Each row of the table below is one of 11 crystals of space group P4/mmm that contain phosphorus. The columns give the density of states near the Fermi level, volume per atom and formation energy, which we calculated with PBEsol in Quantum ESPRESSO.

```json
[
  {"crystal": "Mn3NiP", "DOS within 0.2 eV of the Fermi level (states/eV per atom)": 0.90, "volume per atom (Å³)": 14.32, "formation energy (eV/atom)": 0.3670},
  {"crystal": "Li6AsP", "DOS within 0.2 eV of the Fermi level (states/eV per atom)": 0.45, "volume per atom (Å³)": 14.36, "formation energy (eV/atom)": -0.4519},
  {"crystal": "TaP4", "DOS within 0.2 eV of the Fermi level (states/eV per atom)": 0.40, "volume per atom (Å³)": 16.30, "formation energy (eV/atom)": -0.2868},
  {"crystal": "BaPd2P2", "DOS within 0.2 eV of the Fermi level (states/eV per atom)": 0.35, "volume per atom (Å³)": 20.08, "formation energy (eV/atom)": -0.8397},
  {"crystal": "Zr2PC", "DOS within 0.2 eV of the Fermi level (states/eV per atom)": 0.32, "volume per atom (Å³)": 15.42, "formation energy (eV/atom)": -0.9400},
  {"crystal": "Sc2PCl3", "DOS within 0.2 eV of the Fermi level (states/eV per atom)": 0.31, "volume per atom (Å³)": 21.86, "formation energy (eV/atom)": -1.6683},
  {"crystal": "Cu6AsP", "DOS within 0.2 eV of the Fermi level (states/eV per atom)": 0.30, "volume per atom (Å³)": 12.02, "formation energy (eV/atom)": -0.0015},
  {"crystal": "ScP2S4I", "DOS within 0.2 eV of the Fermi level (states/eV per atom)": 0.28, "volume per atom (Å³)": 23.91, "formation energy (eV/atom)": -0.5397},
  {"crystal": "ScP2S4Cl", "DOS within 0.2 eV of the Fermi level (states/eV per atom)": 0.28, "volume per atom (Å³)": 22.08, "formation energy (eV/atom)": -0.5591},
  {"crystal": "ScP2S4Br", "DOS within 0.2 eV of the Fermi level (states/eV per atom)": 0.28, "volume per atom (Å³)": 22.95, "formation energy (eV/atom)": -0.5561},
  {"crystal": "Ca2YPC", "DOS within 0.2 eV of the Fermi level (states/eV per atom)": 0.17, "volume per atom (Å³)": 21.57, "formation energy (eV/atom)": -0.4576}
]
```

The highest density of states near the Fermi level in the table belonged to Mn3NiP, with 0.90 states/eV per atom, and the lowest to Ca2YPC, with 0.17 states/eV per atom. When we sorted the crystals by volume per atom, the density of states near the Fermi level mostly went the other way: where the volume per atom was larger, the density of states near the Fermi level was usually lower.

The trend did not hold for every pair. TaP4 had the larger volume per atom (16.30 Å³ against 12.02 Å³), yet its density of states near the Fermi level (0.40 states/eV per atom) was higher than that of Cu6AsP (0.30 states/eV per atom). We found a further exception when we compared ScP2S4I with Ca2YPC. The volume per atom of ScP2S4I was larger, at 23.91 Å³ against 21.57 Å³, while its density of states near the Fermi level was higher, at 0.28 states/eV per atom against 0.17 states/eV per atom. Two crystals with nearly equal volume per atom were Mn3NiP and Li6AsP (14.32 Å³ and 14.36 Å³). Even so, the density of states near the Fermi level of Mn3NiP was 0.90 states/eV per atom and that of Li6AsP was 0.45 states/eV per atom.